We calculated the Young's modulus, volume per atom and formation energy of 9 crystals of space group Pm. The method was PET-OMat-S, and the program was UPET. The results fill the table below.

```
crystal	Young's modulus (GPa)	volume per atom (Å³)	formation energy (eV/atom)
Cd3HgSe2S2	41.78	28.22	-0.503
Al2BiSb	63.76	31.82	-0.017
Al6Sb5P	74.54	28.46	-0.194
Ti4CoPt3Si8	123.97	15.29	-0.500
Al3Ga3Co2Pt2	160.17	15.15	-0.568
Ni3Pt5Si7Ge	172.36	14.37	-0.564
NiPd3Ir4Si5Ge3	180.44	15.02	-0.524
Ta2NbMoP4	227.89	15.94	-0.753
HfTa2W3C6	405.13	11.05	-0.277
```

There is a clear trend. A higher Young's modulus tends to come with a smaller volume per atom. A few crystals may break it. Not every crystal fits. Ta2NbMoP4 has a higher Young's modulus than Al3Ga3Co2Pt2, 227.89 GPa against 160.17 GPa. Yet its volume per atom is larger, 15.94 Å³ against 15.15 Å³.